Below are 10 crystals that contain titanium. Their volume per atom and formation energy were calculated with MACE-MPA-0. The program was MACE. Unlike the other values, the mean atomic mass is fixed by the formula.

\begin{tabular}{lrrr}
\hline
crystal & volume per atom (Å³) & formation energy (eV/atom) & mean atomic mass (u) \\
\hline
Sr2TiTaNi2As4 (C222) & 20.946 & -0.764 & 82 \\
Ti3TaSi3Ge (Pmm2) & 15.250 & -0.428 & 60 \\
Ti2CuAu (P4mm) & 15.647 & -0.298 & 89 \\
HfTiO4 (I4\_1/a) & 10.868 & -3.435 & 48 \\
SrCaHfTiO6 (F-43m) & 12.971 & -3.358 & 45 \\
Ti2ZnPt (P4/mmm) & 15.705 & -0.528 & 89 \\
TiNbN2 (C2/m) & 10.200 & -1.391 & 42 \\
HfTi3N4 (C2/m) & 10.169 & -1.776 & 47 \\
TiGe3O8 (C2/m) & 9.945 & -2.115 & 33 \\
ZrTiC (R3m) & 15.116 & -0.615 & 50 \\
\hline
\end{tabular}

Sr2TiTaNi2As4 has the largest volume per atom, with 20.946 Å³. TiGe3O8 has the smallest, with 9.945 Å³. Crystals with a larger volume per atom mostly have a higher mean atomic mass as well. The tendency does not hold for Sr2TiTaNi2As4 and Ti2CuAu. The volume per atom of Sr2TiTaNi2As4 is 20.946 Å³, that of Ti2CuAu is 15.647 Å³. The mean atomic mass of Sr2TiTaNi2As4 is 82 u, that of Ti2CuAu is 89 u, so it is lower for Sr2TiTaNi2As4. Averaged over the 3 crystals that contain oxygen, the volume per atom is 11.261 Å³. Averaged over the others, it is 14.719 Å³.